For 10 crystals of space group P-3m1 that contain oxygen we ran rev-vdW-DF2 calculations in VASP. The table shows the resulting maximum atomic spin moment and mean nearest-neighbour distance.

```
crystal   max. spin moment of an atom (μB)  mean nearest-neighbour distance (Å)
Mn2Sb2O5                             4.394                                2.213
FeH2O2                               3.601                                1.209
MnH2O2                               4.501                                1.223
CoH2O2                               2.612                                1.202
Cr2Ge2O5                             2.319                                2.056
Ni2Ge2O5                             0.878                                1.955
Mn2Ge2O5                             2.672                                2.040
V2Ge2O5                              1.105                                2.060
Fe2Ge2O5                             3.134                                1.992
NiH2O2                               1.587                                1.198
```

Knowing the mean nearest-neighbour distance of one of these crystals tells you little about its maximum atomic spin moment. The maximum atomic spin moment ranges from 0.878 μB for Ni2Ge2O5 up to 4.501 μB for MnH2O2.